Here we look at 10 point defects in crystals that contain gallium. For each one, the change in volume per atom, density of states near the Fermi level, substitution energy and distance to the site's neighbours were computed with HSE06, using the unnamed code, and the results are collected in the table.

```
crystal    crystal structure                      defect  change in volume (%)  DOS within 0.4 eV of the Fermi level (states/eV per atom)  substitution energy (eV)  mean distance to neighbours (Å)
BaGa6Ir               P4/mmm  La-doped, cell of 32 atoms                 -1.67                                                        0.3                      -1.0                            3.420
Ba5Ga5Sn               P-6m2  Sr-doped, cell of 33 atoms                 -0.72                                                        0.3                       0.2                            3.557
Ti2GaN              P6_3/mmc  Ge-doped, cell of 32 atoms                 -0.30                                                        0.3                       0.0                            2.863
Nb2GaC              P6_3/mmc  Al-doped, cell of 32 atoms                  0.01                                                        0.3                       0.1                            2.978
Ba2MgGa7               P-4m2  Sn-doped, cell of 40 atoms                  0.46                                                        0.2                      -0.1                            2.785
ZrAl2Ga               I4/mmm  Sn-doped, cell of 36 atoms                  1.04                                                        0.2                       0.5                            2.977
Ba3Al3Ga2           P6_3/mmc  In-doped, cell of 32 atoms                  1.22                                                        0.3                       0.1                            2.859
LaGa2PtIr               Cmme  Sn-doped, cell of 30 atoms                  1.29                                                        0.4                       0.6                            2.608
MgGa3Ni4                R-3m  In-doped, cell of 32 atoms                  1.66                                                        0.3                       0.8                            2.594
La3GaO                 Pm-3m   S-doped, cell of 35 atoms                  3.73                                                        0.5                       2.8                            2.684
```

The highest substitution energy belongs to S-doped La3GaO (2.8 eV), the lowest to La-doped BaGa6Ir (-1.0 eV). There is a tendency here, though not a strict law. A higher substitution energy generally goes with a larger change in volume per atom. The trend breaks for Sr-doped Ba5Ga5Sn and Sn-doped Ba2MgGa7: Sr-doped Ba5Ga5Sn has a higher substitution energy (0.2 eV, against -0.1 eV for Sn-doped Ba2MgGa7), but the change in volume per atom of Sr-doped Ba5Ga5Sn is smaller, at -0.72 % against 0.46 %. If we take only the crystals that contain barium, there are 4 of them, and their mean substitution energy is -0.2 eV. The remaining ones come to 0.8 eV. The defects here are neutral, and their energies are for atoms exchanged with the pure elements.